Each row is one of 20 crystals that contain iron. The columns give net spin moment per atom, density of states near the Fermi level and degree of spin polarisation near the Fermi level. Every value was calculated with PBEsol, using GPAW.

| crystal | net moment per atom (μB) | DOS within 0.2 eV of the Fermi level (states/eV per atom) | degree of spin polarisation (%) |
|---|---|---|---|
| TaFeSi2Pb2 (C2/m) | 0.36 | 0.592 | 24.2 |
| MnFeW4B4 (P4/m) | 0.36 | 0.444 | 16.2 |
| Sc2FeRuO6 (R3) | 0.40 | 0.538 | 43.7 |
| In2FeCu4Mo (R-3m) | 0.55 | 0.852 | 25.9 |
| Fe3Cu3Se4 (Cm) | 0.61 | 0.678 | 34.2 |
| Fe3Mo3Sn2 (R-3m) | 0.65 | 0.825 | 19.7 |
| Fe2CoPtB2 (Cm) | 0.91 | 0.858 | 45.0 |
| GaFe (P2_13) | 0.92 | 0.800 | 37.6 |
| FeNi2Pt2 (Imm2) | 0.97 | 1.118 | 55.9 |
| Fe3PdB2 (Fmm2) | 1.05 | 0.597 | 17.7 |
| FeCoNi6 (P4/mmm) | 1.05 | 1.260 | 75.5 |
| Fe2CoPd5 (P4/mmm) | 1.22 | 0.691 | 54.4 |
| Fe6SiPb (R-3m) | 1.37 | 0.803 | 11.7 |
| Fe2Co5Ni3 (P3m1) | 1.43 | 1.185 | 50.3 |
| ZnFe2Ru (Heusler) | 1.49 | 1.178 | 56.5 |
| ZnCrFeNi (P4mm) | 1.49 | 1.369 | 5.1 |
| Fe3Ni2Pt (Cmmm) | 1.60 | 0.622 | 37.0 |
| Fe3Cu (Cmmm) | 1.63 | 1.135 | 4.5 |
| CrFeCoAg (F-43m) | 1.80 | 1.609 | 24.8 |
| Fe3Ni (Fm-3m) | 2.11 | 1.206 | 59.8 |

At the top of the density of states near the Fermi level range is CrFeCoAg, with 1.609 states/eV per atom. At the bottom is MnFeW4B4, with 0.444 states/eV per atom. The trend is positive. A larger net spin moment per atom usually comes with a higher density of states near the Fermi level. Compare Fe3Ni2Pt with FeNi2Pt2. The net spin moment per atom of Fe3Ni2Pt is larger, at 1.60 μB against 0.97 μB. The density of states near the Fermi level of Fe3Ni2Pt is lower, at 0.622 states/eV per atom against 1.118 states/eV per atom. This breaks the trend. The results do not establish that every crystal can be made. Some exist only on paper.